## Electron affinity, ionisation energy and band gap for a set of films with (001) faces

We calculated the electron affinity, ionisation energy and band gap for 13 films with (001) faces and collected the results in the table below. The method was TPSS, and the program was VASP 6.6.1. All structures had been relaxed with PBEsol before we ran the calculations described here.

| crystal | crystal structure | film | electron affinity (eV) | ionisation energy (eV) | band gap (eV) |
|---|---|---|---|---|---|
| LuN(001) | rock salt | 11.7 Å | 3.038 | 3.2 | 0.17 |
| Sr2TiO4(001) | I4/mmm | 12.5 Å | 1.866 | 4.0 | 2.16 |
| BaSe(001) | rock salt | 6.6 Å | 2.009 | 4.2 | 2.14 |
| PbTe(001) | rock salt | 9.7 Å | 3.568 | 4.5 | 0.89 |
| Si(001) | C2/m | 14.1 Å, H-capped | 4.002 | 4.9 | 0.85 |
| BiS2(001) | C2/m | 22.0 Å | 3.695 | 4.9 | 1.18 |
| HfTiTeO3(001) | – | 7 Å, Te at the surface | 4.589 | 5.1 | 0.56 |
| GaInO3(001) | C2/m | 11.8 Å | 5.780 | 6.5 | 0.75 |
| TaInO4(001) | P2/c | 7.8 Å | 3.704 | 6.6 | 2.87 |
| TiO2(001) | Pnma | 9.0 Å | 3.839 | 6.6 | 2.76 |
| TiGeO4(001) | P2_1/c | 9.8 Å | 4.642 | 6.8 | 2.17 |
| HfTiO4(001) | – | 7 Å, O at the surface | 4.002 | 7.2 | 3.19 |
| HfO2(001) | P2_1/c | 7.8 Å | 2.658 | 7.2 | 4.53 |

With a band gap of 2.16 eV, Sr2TiO4(001) was almost level with TiGeO4(001) at 2.17 eV. The ionisation energy, however, was 4.0 eV for Sr2TiO4(001) and 6.8 eV for TiGeO4(001). Next we compared the band gap with the ionisation energy. Crystals with a larger band gap mostly had a higher ionisation energy as well, though not in every case. The trend did not hold for every pair. Sr2TiO4(001) had the larger band gap (2.16 eV against 0.56 eV), yet its ionisation energy (4.0 eV) was lower than that of HfTiTeO3(001) (5.1 eV).